The table below lists the density, basal-plane product of resistivity and mean free path and basal-plane Drude plasma energy of 15 crystals of two elements, all calculated with PBEsol in the unnamed plane-wave code.

```
crystal            density (g/cm³)  basal-plane product of resistivity and mean free path (×10⁻¹⁶ Ω m²)  basal-plane Drude plasma energy (eV)
ScHf5 (P-62m)               11.943                                                                17.09                                   3.5
In3Pt2 (P-3m1)              12.313                                                                15.67                                   5.7
LaPd2 (P6/mmm)               8.964                                                                12.95                                   4.2
NbTe2 (CdI2 type)            7.554                                                                12.71                                   4.3
Hf2C (R-3m)                 12.817                                                                12.53                                   4.3
LiPt5 (P6/mmm)              15.761                                                                11.18                                   5.1
ScCu3 (I4/mmm)               7.183                                                                 9.62                                   5.5
Ga3Ag2 (P-3m1)               7.713                                                                 9.60                                   7.7
Ti2In (I4/mmm)               6.444                                                                 8.95                                   4.2
VW2 (I4/mmm)                15.772                                                                 8.46                                   7.1
NbW2 (P-3m1)                15.758                                                                 7.81                                   7.8
VAu (P4/nmm)                13.686                                                                 7.75                                   4.7
VB2 (P6/mmm)                 5.242                                                                 7.57                                   5.9
ZnCu (NiAs type)             8.663                                                                 6.87                                   8.9
AlAg (P4/nmm)                6.892                                                                 6.69                                   8.9
```

The basal-plane product of resistivity and mean free path and the density seem to vary independently in this set of crystals, with no clear pattern linking them. Of all the crystals in the table, VW2 has the highest density, at 15.772 g/cm³, and VB2 the lowest density, at 5.242 g/cm³. NbTe2 and Hf2C have nearly the same basal-plane product of resistivity and mean free path, 12.71 ×10⁻¹⁶ Ω m² and 12.53 ×10⁻¹⁶ Ω m², but clearly different values of density: 7.554 g/cm³ and 12.817 g/cm³.